### Results for point defects in crystals that contain germanium: defect formation energy and gap between filled and empty levels

The table lists the defect formation energy and gap between filled and empty levels of 7 point defects in crystals that contain germanium, calculated with rev-vdW-DF2 in Quantum ESPRESSO.

```
crystal      crystal structure                                      defect  defect formation energy (eV)  gap between filled and empty levels (eV)
GeSnTeS                    R3m                Te vacancy, cell of 27 atoms                          2.07                                      0.00
GeSnSeS                     Pm  S vacancy (next to 3 Sn), cell of 31 atoms                          2.23                                      0.29
GeSb4Te7                 P-3m1  Te vacancy (site 2 of 4), cell of 35 atoms                          1.60                                      0.11
GeBiSbSe4                    –  Bi-on-Sb antisite, sheet, cell of 28 atoms                         −0.30                                      0.00
Ge3SnSe4                    Pm  Se vacancy (site 4 of 4), cell of 31 atoms                          2.24                                      0.50
Ge2BiSb3Te8                 Pm  Te vacancy (site 8 of 8), cell of 27 atoms                          1.64                                      0.09
GeBiSbS4                   R3m         Sb-on-Ge antisite, cell of 28 atoms                          0.23                                      0.00
```

For the 3 entries that contain selenium, the mean gap between filled and empty levels came to 0.26 eV. For the others it came to 0.05 eV. A larger gap between filled and empty levels tended to go with a higher defect formation energy. The Te vacancy in GeSb4Te7 and the Te vacancy in GeSnTeS went against this tendency. The Te vacancy in GeSb4Te7 had the larger gap between filled and empty levels (0.11 eV against 0.00 eV), yet its defect formation energy (1.60 eV) was lower than that of the Te vacancy in GeSnTeS (2.07 eV).

The defects were neutral, and their energies refer to atoms exchanged with the pure elements.